# Calculated minimum optical phonon frequency, lattice parameter a and elastic constant C13 for crystals of space group P3m1 that contain nitrogen

I ran PBEsol calculations in VASP for 18 crystals of space group P3m1 that contain nitrogen. The table gives their minimum optical phonon frequency, lattice parameter a and elastic constant C13.

\begin{tabular}{lrrr}
\hline
crystal & min. optical phonon at Γ (cm⁻¹) & a (Å) & C13 (GPa) \\
\hline
In3P2N & 44.9 & 3.94 & 50 \\
AlGa2P2N & 81.2 & 3.64 & 56 \\
Ga3InAs2N2 & 30.3 & 3.63 & 57 \\
Sc2InN3 & 83.5 & 3.47 & 95 \\
InBAsN & 91.4 & 3.43 & 48 \\
AlIn2N3 & 69.8 & 3.38 & 88 \\
InBPN & 126.6 & 3.34 & 56 \\
Al2GaPN2 & 107.6 & 3.34 & 82 \\
CdGeN2 & 82.2 & 3.28 & 88 \\
YAlInN3 & 105.5 & 3.23 & 98 \\
Hf2NbC2N & 110.9 & 3.20 & 172 \\
YScAlN3 & 146.6 & 3.18 & 98 \\
ScAl5N6 & 86.5 & 3.14 & 115 \\
ZrWN & 136.5 & 3.13 & 179 \\
HfTiCN & 198.2 & 3.07 & 119 \\
ZnSiN2 & 162.0 & 3.04 & 91 \\
TiVCN & 258.7 & 2.84 & 152 \\
AlB2N3 & 233.6 & 2.75 & 98 \\
\hline
\end{tabular}

The elastic constant C13 ranges from 48 GPa for InBAsN to 179 GPa for ZrWN. Elastic constant C13 and lattice parameter a mostly move in opposite directions. Where the elastic constant C13 is higher, the lattice parameter a is usually smaller. Compare Hf2NbC2N with ZnSiN2. Hf2NbC2N has the higher elastic constant C13 of the two, 172 GPa against 91 GPa. Its lattice parameter a is still larger, 3.20 Å against 3.04 Å. A further case is ZrWN next to AlB2N3. The elastic constant C13 is 179 GPa for ZrWN and 98 GPa for AlB2N3, which makes it higher for ZrWN. The lattice parameter a of ZrWN, at 3.13 Å, is still larger than that of AlB2N3, at 2.75 Å. The 3 crystals that contain carbon have a mean elastic constant C13 of 148 GPa. The others average 87 GPa.